The table below lists the net spin moments per atom of 10 crystals of four elements, calculated with PW91 in VASP 6.6.1. Note the two steps: the structures were relaxed with PBEsol, and the properties were calculated afterwards with a different method. The mean atomic mass in the table is not a result of the calculations. It follows directly from the chemical formula.

```
crystal       structure  mean atomic mass (u)  net moment per atom (μB)
Fe3Ag4Pd3Pt2       P2/m                   109                      0.92
ZrCrCN             P3m1                    42                      0.40
HfTiV2O8           C222                    38                      0.16
Sr3LiIrO6          R-3c                    51                      0.18
MnAl2ReSn2        P-4m2                    89                      0.44
TiNbV2S8             Pm                    42                      0.10
La4Mn3FeSi4        Pmm2                    74                      0.44
Fe3Ni4Pd3Pt2       P2/m                    93                      1.14
MnCo2Ni4Pt       I4/mmm                    75                      1.14
CaCoAgAs2         I-4m2                    71                      0.16
```

- On the whole, the net spin moment per atom rises with the mean atomic mass: where the mean atomic mass is higher, the net spin moment per atom is mostly larger too.
- Not every pair fits. Take CaCoAgAs2 (mean atomic mass 71 u, net spin moment per atom 0.16 μB) and ZrCrCN (mean atomic mass 42 u, net spin moment per atom 0.40 μB): CaCoAgAs2 has the higher mean atomic mass, yet its net spin moment per atom is smaller.
- La4Mn3FeSi4 (mean atomic mass 74 u, net spin moment per atom 0.44 μB) and MnCo2Ni4Pt (mean atomic mass 75 u, net spin moment per atom 1.14 μB) show that two crystals with nearly equal mean atomic mass can differ clearly in net spin moment per atom.